## Worked example: change in volume per atom and distance to the site's neighbours of point defects in crystals that contain lithium

All the values in the table below come from calculations, not measurements: PBE in Quantum ESPRESSO 7.5 was used to work out the change in volume per atom and distance to the site's neighbours of 14 point defects in crystals that contain lithium.

```
crystal      crystal structure                                           defect  change in volume (%)  mean distance to neighbours (Å)
BaNaLi4Si2                Pmm2                                           25% Ga                 −2.78                            2.697
LiBC5                     Amm2                                           25% Ni                 −2.33                            2.381
CaLi4CdGe2                R-3m                       Sc-doped, cell of 32 atoms                 −1.44                            2.997
LiMoN2                      Cm  25% Ru, +2% biaxial strain in the (10-10) plane                 −1.43                            2.094
Ca2LiMg                Heusler                       Ag-doped, cell of 32 atoms                 −1.32                            3.321
Ba2LiOsO6                Fm-3m                                         12.5% Sr                 −1.20                            2.845
LiMnCoO4                  Imma                       Fe-doped, cell of 28 atoms                 −0.50                            1.911
NaLiPt4                  F-43m                       Ag-doped, cell of 24 atoms                 −0.48                            3.108
Li2AlPd                  F-43m                       Ge-doped, cell of 32 atoms                 −0.23                            2.607
Li2TaNbO6                   R3                       Sn-doped, cell of 40 atoms                  0.76                            2.077
Li2IrReO6                  R-3                                         12.5% Zn                  1.06                            1.919
LiAg2                    P-3m1                       In-doped, cell of 27 atoms                  1.42                            2.943
Na2LiC3N3O3                 Cm                        P-doped, cell of 36 atoms                  5.00                            1.608
LiNbS2                P6_3/mmc                                           25% Br                  5.86                            2.838
```

Of the crystals in the table, LiNbS2 with 25% Br has the largest change in volume per atom, at 5.86 %, and BaNaLi4Si2 with 25% Ga has the smallest, at −2.78 %. If you compare the distance to the site's neighbours with the change in volume per atom, you will not find any clear pattern here. Compare Ba2LiOsO6 with 12.5% Sr with LiNbS2 with 25% Br. Their distance to the site's neighbours is almost identical, at 2.845 Å and 2.838 Å, yet the change in volume per atom is −1.20 % for Ba2LiOsO6 with 12.5% Sr and 5.86 % for LiNbS2 with 25% Br.